We run GPAW 26.7.0 with MS2 on 14 single layers that contain sulfur and report their calculated ionisation energy, band gap and electron affinity in the table. The structures come from a prior relaxation with PBEsol.

| crystal | ionisation energy (eV) | band gap (eV) | electron affinity (eV) |
|---|---|---|---|
| WS2 | 5.839 | 2.00 | 3.8 |
| WMoS4 | 5.960 | 1.84 | 4.1 |
| MoS2 | 6.099 | 1.79 | 4.3 |
| Hf3SeS5 | 6.410 | 1.29 | 5.1 |
| Zr3SeS5 | 6.519 | 1.28 | 5.2 |
| TiS2 | 7.057 | 1.04 | 6.0 |
| Hf4Se3S5 | 6.125 | 1.01 | 5.1 |
| Zr4Se3S5 | 6.195 | 0.96 | 5.2 |
| HfSeS | 5.991 | 0.92 | 5.1 |
| ZrSeS | 6.101 | 0.91 | 5.2 |
| ZrSnS4 | 6.846 | 0.68 | 6.2 |
| ZrHf3Se7S | 5.754 | 0.64 | 5.1 |
| Hf3SnSe7S | 5.923 | 0.44 | 5.5 |
| HfVS4 | 6.368 | 0.00 | 6.3 |

Crystals with a larger electron affinity mostly have a smaller band gap. TiS2 and ZrHf3Se7S run against this tendency: TiS2 has the larger electron affinity of the two (6.0 eV against 5.1 eV), yet its band gap, 1.04 eV, is larger than that of ZrHf3Se7S, 0.64 eV. The 6 crystals that contain hafnium have a mean band gap of 0.72 eV, the others one of 1.31 eV. The band gap ranges from 0.00 eV for HfVS4 to 2.00 eV for WS2.